### Computed values of minimum direct gap and formation energy in crystals that contain tin

This table covers 14 crystals that contain tin. For each crystal it gives minimum direct gap and formation energy. The values come from PBEsol calculations run in VASP. Whether each crystal can be made is not determined by calculations of this kind. Some are known only on paper.

| crystal | structure | minimum direct gap (eV) | formation energy (eV/atom) |
|---|---|---|---|
| HfSnO4 | Cm | 2.893 | −2.6155 |
| Nb2SnO6 | R3 | 2.167 | −2.4637 |
| SrSnO3 | cubic perovskite | 2.156 | −2.3057 |
| HfGe2SnO8 | I-4 | 2.417 | −2.2139 |
| Nb2SnPb3O9 | Cm | 1.433 | −1.9364 |
| BaSnPbO4 | Cmc2_1 | 2.828 | −1.9268 |
| SiSn3O8 | Pmmm | 1.067 | −1.8926 |
| HfCd4SnO8 | P2/m | 0.936 | −1.7768 |
| LiSnNO | Pca2_1 | 1.500 | −1.0068 |
| ZrSnN2 | Ima2 | 1.427 | −0.7945 |
| MgZnSnSe4 | I-4 | 1.194 | −0.6448 |
| CdSnS2 | R3m | 1.302 | −0.3595 |
| GeSn2Te2S | P3m1 | 0.185 | −0.2544 |
| Si5SnC6 | C2 | 1.436 | −0.0576 |

The minimum direct gap and the formation energy mostly move in opposite directions. Where the minimum direct gap is larger, the formation energy is usually lower. Compare Si5SnC6 with HfCd4SnO8. The minimum direct gap is 1.436 eV for Si5SnC6 and 0.936 eV for HfCd4SnO8, so it is larger for Si5SnC6. The formation energy is −0.0576 eV/atom for Si5SnC6 and −1.7768 eV/atom for HfCd4SnO8, which is higher for Si5SnC6.

The comparison of BaSnPbO4 with SrSnO3 gives another exception. BaSnPbO4 reaches the larger minimum direct gap of the two, with 2.828 eV for BaSnPbO4 and 2.156 eV for SrSnO3. For formation energy, the value of BaSnPbO4 is higher, with −1.9268 eV/atom for BaSnPbO4 and −2.3057 eV/atom for SrSnO3. Consider the 9 crystals that contain oxygen. Their minimum direct gap averages 1.933 eV. The remaining crystals average 1.109 eV. Nb2SnPb3O9 and Si5SnC6 have nearly the same minimum direct gap, 1.433 eV and 1.436 eV. Their formation energy differs clearly, with −1.9364 eV/atom for Nb2SnPb3O9 and −0.0576 eV/atom for Si5SnC6.